**Calculated minimum optical phonon frequency, Poisson's ratio, Debye temperature and longitudinal speed of sound of crystals of two elements**

Using UPET, the minimum optical phonon frequency, Poisson's ratio, Debye temperature and longitudinal speed of sound were calculated at the PET-OMat-S level for 14 crystals of two elements, and the values are summarised in the following table.

```
crystal               min. optical phonon at Γ (cm⁻¹)  Poisson's ratio  elastic Debye temperature (K)  longitudinal speed of sound (km/s)
Ta5Mo3 (P4/mmm)                                    40           0.3797                          255.7                                 4.5
AlSb (Pa-3)                                        43           0.2769                          253.1                                 4.1
Au7Mo (Fm-3m)                                      54           0.4442                          121.9                                 3.0
ZnS (wurtzite)                                     75           0.2945                          359.9                                 5.5
Ga4Ni3 (C2/m)                                      82           0.3591                          280.9                                 4.4
B2Te5 (I4/m)                                       85           0.2400                          189.8                                 3.0
W6C5 (C2/m)                                        96           0.2871                          491.7                                 6.0
Ni3Pd2 (C2/m)                                     104           0.3483                          352.5                                 5.1
Co7Ir (Fmmm)                                      113           0.2568                          429.7                                 5.1
Co3Pd (Pmmm)                                      116           0.2877                          423.1                                 5.4
Ni3Cu4 (C2/m)                                     120           0.3222                          411.1                                 5.4
Ni3Pd (I4/mmm)                                    153           0.3249                          401.9                                 5.4
Fe2Ni (antifluorite)                              194           0.4919                           76.2                                 4.2
FeNi (P4/mmm)                                     203           0.2872                          469.8                                 5.8
```

Broadly speaking, the longitudinal speed of sound follows the Debye temperature: where one is higher, the other is usually higher. Co7Ir and ZnS depart from this pattern: with 429.7 K against 359.9 K, Co7Ir has the higher Debye temperature, yet its longitudinal speed of sound of 5.1 km/s is lower than the 5.5 km/s found for ZnS.